Table of minimum optical phonon frequency, volume per atom and maximum zone-centre phonon frequency without LO shift for crystals that contain zirconium

This section collects minimum optical phonon frequency, volume per atom and maximum zone-centre phonon frequency without LO shift for 7 crystals that contain zirconium. All values are my own LDA results from SIESTA.

```
crystal     structure  min. optical phonon at Γ (cm⁻¹)  volume per atom (Å³)  max. phonon at Γ, no LO shift (cm⁻¹)
ZrZnAg2       Heusler                            131.9                 16.51                                   204
ZrIrSb   half-Heusler                            181.7                 20.50                                   209
ZrCoBi   half-Heusler                            186.2                 18.95                                   228
Zr3Te2S           R32                            118.5                 21.18                                   265
MgZr3           Pm-3n                             90.9                 21.33                                   269
Zr3C           P6_322                             58.1                 18.13                                   553
SrZrN2           R-3m                            112.4                 14.02                                   603
```

I see a general tendency for the minimum optical phonon frequency to decrease as the maximum zone-centre phonon frequency without LO shift increases. The tendency does not hold for ZrCoBi and ZrZnAg2. Although ZrCoBi has the higher maximum zone-centre phonon frequency without LO shift, 228 cm⁻¹ compared with 204 cm⁻¹, its minimum optical phonon frequency of 186.2 cm⁻¹ is higher than the 131.9 cm⁻¹ of ZrZnAg2. I find the largest value of minimum optical phonon frequency for ZrCoBi, 186.2 cm⁻¹, and the smallest for Zr3C, 58.1 cm⁻¹.

With LDA, calculated volumes usually come out slightly below the measured values, so the densities are slightly high.